The table below lists the minimum direct gaps of 12 crystals that contain oxygen, as calculated with vdW-DF2 in SIESTA. A prior relaxation with PBEsol provided the crystal structures on which these calculations are based. The mean atomic mass is not a calculated result. It follows directly from the chemical formula.

| crystal | mean atomic mass (u) | minimum direct gap (eV) |
|---|---|---|
| SnO2 (P6_222) | 50 | 1.8 |
| Sc2O3 (R-3c) | 28 | 4.3 |
| ZnSiO3 (R-3) | 28 | 4.3 |
| ZrHf2GeO8 (Pmm2) | 54 | 1.0 |
| BaZnCO3F2 (P6_3/m) | 38 | 5.4 |
| ZrHfO4 (P2_1/c) | 56 | 3.7 |
| Ti2SnPb3O9 (P4/mmm) | 65 | 1.8 |
| BaSrSb4O12 (P2/m) | 50 | 2.9 |
| ZrHf2TiO8 (Pmm2) | 52 | 2.3 |
| Hf2TiO6 (P-3m1) | 56 | 2.0 |
| LuScO3 (R-3c) | 54 | 3.1 |
| HfTiPb2O6 (P4/mmm) | 74 | 1.7 |

Across the table, crystals with a higher mean atomic mass mostly have a smaller minimum direct gap, although the link is not strict. The tendency does not hold for ZrHfO4 and SnO2. Here the crystal with the higher mean atomic mass is ZrHfO4 (56 u against 50 u), but the minimum direct gap of ZrHfO4 (3.7 eV) is larger than that of SnO2 (1.8 eV).

Another case that does not follow the tendency involves Ti2SnPb3O9 and ZrHf2GeO8. The mean atomic mass of Ti2SnPb3O9 is higher (65 u against 54 u), but its minimum direct gap of 1.8 eV is larger than that of ZrHf2GeO8, which is 1.0 eV. Averaged over the 4 crystals that contain titanium, the minimum direct gap is 1.9 eV. For the rest of the table the mean is 3.3 eV. The largest minimum direct gap in this set belongs to BaZnCO3F2 (5.4 eV), and the smallest minimum direct gap belongs to ZrHf2GeO8 (1.0 eV).